We calculated the minimum optical phonon frequency, maximum zone-centre phonon frequency without LO shift and density of 10 crystals that contain indium with PET-OMAD-S, using UPET 0.3.1. The table collects the results. The column with the mean atomic mass needs no calculation. The formula fixes it.

```
crystal               min. optical phonon at Γ (cm⁻¹)  max. phonon at Γ, no LO shift (cm⁻¹)  density (g/cm³)  mean atomic mass (u)
InPt2Sb (Pmn2_1)                                   63                                 194.9            13.57                 156.7
Ga2InSb3 (Imm2)                                    41                                 209.3             5.63                 103.3
AlInSbAs3 (Imm2)                                  -30                                 318.4             4.82                  81.4
Al2InSb2As (P3m1)                                  39                                 321.4             4.70                  81.2
KInTeS (Pmm2)                                      13                                 272.8             3.63                  78.4
Y6GaInN8 (C2/m)                                   -49                                 581.5             6.41                  51.9
La2Sc2Ga2InN7 (Imm2)                             -274                                 615.1             6.63                  51.4
ScInN2 (C2)                                       132                                 576.7             6.56                  46.9
Ga3InO6 (R3)                                      137                                 643.9             6.69                  42.0
LiInB2C2 (Imm2)                                   -45                                1154.4             3.95                  27.9
```

Crystals with a higher mean atomic mass mostly have a lower maximum zone-centre phonon frequency without LO shift. AlInSbAs3 and KInTeS go against this. AlInSbAs3 has the higher mean atomic mass, 81.4 u to 78.4 u, while its maximum zone-centre phonon frequency without LO shift of 318.4 cm⁻¹ is higher than the 272.8 cm⁻¹ of KInTeS. Of the crystals here, 4 contain antimony. The maximum zone-centre phonon frequency without LO shift averages 261.0 cm⁻¹ among them and 640.7 cm⁻¹ among the rest. The maximum zone-centre phonon frequency without LO shift ranges from 194.9 cm⁻¹ for InPt2Sb up to 1154.4 cm⁻¹ for LiInB2C2. If a phonon frequency in the table is below zero, it is imaginary, and the structure is not stable in this form. That is the convention used throughout. Some of these crystals exist only on paper, and calculations like these do not tell whether all of them can be made.